## Table: density and volume per atom for crystals that contain boron

We calculated the density and volume per atom of 9 crystals that contain boron with PBE, using the unnamed plane-wave code. The values are collected below. The mean atomic mass is not a calculated result. It follows directly from the formula.

\begin{tabular}{lrrr}
\hline
crystal & density (g/cm³) & volume per atom (Å³) & mean atomic mass (u) \\
\hline
Ga2BSb3 (P4/mmm) & 5.75 & 24.82 & 85.9 \\
FeB3 (I4/mmm) & 5.43 & 6.75 & 22.1 \\
Al2BAs2 (P4/mmm) & 3.94 & 18.07 & 42.9 \\
Zr4B (P6/mmm) & 3.90 & 31.96 & 75.1 \\
AlFeB3 (cubic perovskite) & 3.47 & 11.03 & 23.1 \\
Si7B (P4) & 2.87 & 14.99 & 25.9 \\
SiBN2 (Pna2\_1) & 2.78 & 9.98 & 16.7 \\
SiB5C (C2/m) & 2.52 & 8.86 & 13.4 \\
SiB2 (Cmmm) & 2.29 & 12.04 & 16.6 \\
\hline
\end{tabular}

In this set, Zr4B has the largest volume per atom: 31.96 Å³. FeB3 lies at the other end, with 6.75 Å³. There is a trend here. As the mean atomic mass goes up, the volume per atom tends to go up too. Expect some exceptions. Not every pair follows the trend. For FeB3 the mean atomic mass is 22.1 u and the volume per atom is 6.75 Å³. For SiB2 they are 16.6 u and 12.04 Å³. So FeB3 has the higher mean atomic mass, but its volume per atom is smaller. The mean volume per atom is 11.47 Å³ for the 4 crystals that contain silicon. It is 18.53 Å³ for the others in the table.